## Elastic constant C11 and Debye temperature in a set of crystals that contain indium

The table below gives the elastic constant C11 and Debye temperature of 10 crystals that contain indium, calculated with PBEsol in VASP.

| crystal | C11 (GPa) | elastic Debye temperature (K) |
|---|---|---|
| Al2Ga3InN6 (R3) | 329.20 | 621 |
| Al2GaIn3N6 (P3m1) | 257.32 | 493 |
| Ga4InAs5 (I-4m2) | 124.29 | 308 |
| CaIn (CsCl type) | 51.35 | 243 |
| InNi2AuBi (P3m1) | 167.43 | 226 |
| In2CuSbS2 (I-4m2) | 98.60 | 221 |
| LiGaInPt (F-43m) | 122.49 | 216 |
| AlInBi2 (P-4m2) | 65.02 | 164 |
| Cs2InAgBr6 (Fm-3m) | 46.07 | 156 |
| NaIn3Sb2Te2 (P-4m2) | 55.77 | 134 |

Of the crystals listed, Al2Ga3InN6 has the highest Debye temperature, at 621 K, and NaIn3Sb2Te2 the lowest Debye temperature, at 134 K. Taken as a whole, the table suggests that a higher Debye temperature usually accompanies a higher elastic constant C11. An exception is LiGaInPt compared with CaIn: although the elastic constant C11 of LiGaInPt is higher (122.49 GPa against 51.35 GPa), its Debye temperature is lower (216 K against 243 K). Averaged over the 4 crystals that contain gallium, the Debye temperature is 410 K. For the remaining crystals the average is 191 K.